Calculations with optB88-vdW, carried out in CP2K 2026.2, provided the minimum direct gap, ionisation energy, mean nearest-neighbour distance and surface energy of the 7 films with (110) faces given in the table.

\begin{tabular}{lrrrrrr}
\hline
crystal & crystal structure & film & minimum direct gap (eV) & ionisation energy (eV) & mean nearest-neighbour distance (Å) & surface energy (J/m²) \\
\hline
PtI2(110) & P2\_1/c & 10.3 Å & 0.48 & 5.557 & 2.66 & 0.340 \\
SnS(110) & Pnma & 7.6 Å & 1.22 & 5.213 & 2.61 & 0.512 \\
ZnSnAs2(110) & I-42d & 10.3 Å & 0.36 & 4.885 & 2.55 & 0.690 \\
SnS2(110) & Pa-3 & 4.5 Å & 1.63 & 6.149 & 2.34 & 0.071 \\
CdO(110) & zinc blende & 10.9 Å & 0.45 & 5.949 & 2.18 & 0.942 \\
Ta2O5(110) & Cmmm & 11.1 Å & 2.84 & 6.730 & 1.90 & 0.870 \\
YIrC2(110) & Amm2 & 8.5 Å & 0.36 & 3.927 & 1.81 & 1.517 \\
\hline
\end{tabular}

Of the crystals listed, Ta2O5(110) has the highest ionisation energy (6.730 eV) and YIrC2(110) the lowest ionisation energy (3.927 eV). The ionisation energies and minimum direct gaps in the table are broadly correlated: crystals with a higher ionisation energy mostly show a larger minimum direct gap. One deviation from the trend is found when CdO(110) is compared with SnS(110): with a higher ionisation energy (5.949 eV against 5.213 eV), CdO(110) nevertheless has a minimum direct gap that is smaller (0.45 eV against 1.22 eV).